For 12 crystals of space group Imm2, the table gives the formation energies, as calculated with PBE in VASP. No calculation is needed for the mean atomic mass, which follows from the formula.

```
crystal       formation energy (eV/atom)  mean atomic mass (u)
Al2SbAs2P                          −0.15                    59
NaSmCo6Sn4                          0.03                    83
YScAlIn2N5                         −0.73                    46
HfPtSe2S2                          −0.83                    99
In3Ag2Au3Pd4                       −0.30                   131
Al2Ga3As3P2                        −0.43                    55
NaS2N                               0.03                    25
TaNbMo2P4                          −0.81                    74
Mg2ZnHgO4                          −1.62                    47
Zr2SiGeO8                          −2.63                    34
MgCd2Se2S                          −0.85                    73
HfMoN2                             −0.94                    76
```

No clear link between mean atomic mass and formation energy is visible here.